## On the electronic permittivity, birefringence and minimum direct gap of crystals that contain nitrogen

For 8 crystals that contain nitrogen, the table gives the electronic permittivity, birefringence and minimum direct gap. The values come from calculations with LDA, carried out in Quantum ESPRESSO. The structures used here come from an earlier relaxation with PBEsol. The mean atomic mass is not a result of the calculations. It follows directly from the formula.

```
crystal   structure  electronic relative permittivity  mean atomic mass (u)  birefringence, extraordinary less ordinary index  minimum direct gap (eV)
Si3N4         I-43d                              4.70                 20.04                                             0.000                    4.085
Sc3AlN4       P-43m                              6.35                 27.23                                             0.000                    2.447
GaAlN2         P3m1                              5.10                 31.18                                             0.036                    2.895
BN         wurtzite                              4.59                 12.41                                             0.037                    8.235
ScAlInN3       P3m1                              8.26                 38.13                                            −0.009                    2.126
Si3N4        P6_3/m                              4.29                 20.04                                             0.019                    4.311
Si3N4         Fd-3m                              5.27                 20.04                                             0.000                    3.303
Si5GeN8       F-43m                              5.46                 23.22                                             0.000                    3.454
```

Among these crystals, BN reaches the highest birefringence. The crystal with the lowest birefringence is ScAlInN3. On the whole, the crystals with the higher electronic permittivity are those with the lower birefringence. Compare GaAlN2 with Si3N4 (I-43d). The electronic permittivity is 5.10 for GaAlN2 and 4.70 for Si3N4 (I-43d). The birefringence, however, is 0.036 for GaAlN2 and 0.000 for Si3N4 (I-43d), so it is higher for GaAlN2.